Values of longitudinal speed of sound, mean nearest-neighbour distance and shear modulus obtained for crystals of space group P-43m

For 12 crystals of space group P-43m, the longitudinal speed of sound, mean nearest-neighbour distance and shear modulus were calculated with PBE using CP2K 2026.2, and the results are given in the following table.

```
crystal     longitudinal speed of sound (km/s)  mean nearest-neighbour distance (Å)  shear modulus (GPa)
SrLi3InTe4                                 3.1                                 2.89                 7.79
SrLi3GaTe4                                 3.3                                 2.80                 9.33
SrLi3AlTe4                                 3.4                                 2.78                 9.47
Cd4Te3S                                    3.3                                 2.72                14.42
Al4SbAs3                                   5.4                                 2.52                37.30
TaSi3Ge4                                   4.6                                 2.47                25.08
SiGe7                                      5.1                                 2.46                47.16
Al3InP4                                    6.7                                 2.42                43.42
NbCu3S4                                    4.3                                 2.35                25.94
Ge7C                                       5.1                                 2.27                48.15
Si4Ge3C                                    6.9                                 2.17                66.51
Al4PN3                                     9.4                                 2.00                85.59
```

The table showed a tendency for the shear modulus to be lower in crystals where the mean nearest-neighbour distance was larger. One exception was SiGe7, whose mean nearest-neighbour distance of 2.46 Å was larger than the 2.35 Å of NbCu3S4, while its shear modulus, 47.16 GPa, was higher than that of NbCu3S4, 25.94 GPa.

These calculations did not show whether all of the crystals could actually be made, and some of them existed only on paper.